# Calculated minimum direct gap and volume per atom for crystals that contain fluorine

Values of minimum direct gap and volume per atom were calculated for 6 crystals that contain fluorine using SCAN+rVV10 in VASP and are tabulated here.

<table>
<tr><th>crystal</th><th>structure</th><th>minimum direct gap (eV)</th><th>volume per atom (Å³)</th></tr>
<tr><td>PbF3</td><td>Fm-3m</td><td>2.87</td><td>22.441</td></tr>
<tr><td>SnF3</td><td>Fm-3m</td><td>3.81</td><td>20.392</td></tr>
<tr><td>GeF3</td><td>Fm-3m</td><td>4.71</td><td>16.135</td></tr>
<tr><td>CaF2</td><td>fluorite</td><td>8.16</td><td>13.337</td></tr>
<tr><td>SiF3</td><td>Fm-3m</td><td>4.74</td><td>14.401</td></tr>
<tr><td>Li2HfF6</td><td>P-31m</td><td>8.44</td><td>10.457</td></tr>
</table>

Every crystal that ranks higher than another in minimum direct gap ranks lower than it in volume per atom. For SiF3 14.401 Å³, GeF3 16.135 Å³, SnF3 20.392 Å³, PbF3 22.441 Å³, where only one element changes down a group, each step gives a larger value of volume per atom.